**Calculated density and mean nearest-neighbour distance for crystals of space group P-4m2**

The density and mean nearest-neighbour distance shown here were obtained from SevenNet-0 calculations in SevenNet for 13 crystals of space group P-4m2. The mean atomic mass followed from the formula and was therefore not one of the calculated results.

\begin{tabular}{lrrr}
\hline
crystal & density (g/cm³) & mean nearest-neighbour distance (Å) & mean atomic mass (u) \\
\hline
Si2SnCO8 & 2.5 & 1.54 & 26.2 \\
ZrSiO4 & 4.8 & 1.90 & 30.6 \\
SiGe3O8 & 2.6 & 1.68 & 31.2 \\
GaAlN2 & 4.6 & 1.93 & 31.2 \\
TaAlO4 & 7.5 & 1.92 & 45.3 \\
Y2TaNbO8 & 5.3 & 2.04 & 48.3 \\
RbGaCuN2 & 4.7 & 2.22 & 49.4 \\
AlAgSe2 & 4.8 & 2.50 & 73.2 \\
CuAsTe2 & 5.7 & 2.64 & 98.4 \\
In2Cu2SnSb & 7.3 & 2.80 & 99.5 \\
Ga2BiAs & 6.2 & 2.59 & 105.8 \\
Hf2Ni2SiPb & 10.9 & 2.57 & 118.3 \\
NbPt2Mo5 & 12.3 & 2.57 & 120.4 \\
\hline
\end{tabular}

In2Cu2SnSb had the largest mean nearest-neighbour distance of all the crystals, 2.80 Å, whereas the mean nearest-neighbour distance of Si2SnCO8 was the smallest, 1.54 Å. When the crystals were compared, those with a larger mean nearest-neighbour distance mostly also had a higher mean atomic mass. The trend was broken by In2Cu2SnSb and NbPt2Mo5: although the mean nearest-neighbour distance of In2Cu2SnSb (2.80 Å) was larger than that of NbPt2Mo5 (2.57 Å), its mean atomic mass (99.5 u) was lower than that of NbPt2Mo5 (120.4 u). Another exception was CuAsTe2 compared with Hf2Ni2SiPb. With 2.64 Å, CuAsTe2 had the larger mean nearest-neighbour distance (against 2.57 Å for Hf2Ni2SiPb), yet we obtained a lower mean atomic mass for CuAsTe2, 98.4 u against 118.3 u.